### Calculated maximum zone-centre phonon frequency without LO shift, lattice parameter a and minimum optical phonon frequency of crystals of space group P-6m2 that contain sulfur

Using SevenNet with SevenNet-l3i5+D3(BJ), maximum zone-centre phonon frequency without LO shift, lattice parameter a and minimum optical phonon frequency were computed for 7 crystals of space group P-6m2 that contain sulfur, and these values make up the table below. Only the mean atomic mass was obtained without calculation, simply from the formula.

\begin{tabular}{lrrrr}
\hline
crystal & max. phonon at Γ, no LO shift (cm⁻¹) & a (Å) & min. optical phonon at Γ (cm⁻¹) & mean atomic mass (u) \\
\hline
In2SeS & 274.2 & 3.9705 & 19 & 85 \\
InS & 286.3 & 3.8907 & 18 & 73 \\
GaInSeS & 288.7 & 3.8308 & 16 & 74 \\
GaInS2 & 307.1 & 3.7451 & 17 & 62 \\
WSnS4 & 412.4 & 3.3661 & 28 & 72 \\
WMoSe2S2 & 455.8 & 3.2212 & 19 & 84 \\
MoSeS & 460.7 & 3.2180 & 17 & 69 \\
\hline
\end{tabular}

Reading down the column, In2SeS has the largest lattice parameter a, 3.9705 Å, and MoSeS the smallest, 3.2180 Å. Without a single exception, the crystals stand in opposite orders when ranked by lattice parameter a and by maximum zone-centre phonon frequency without LO shift.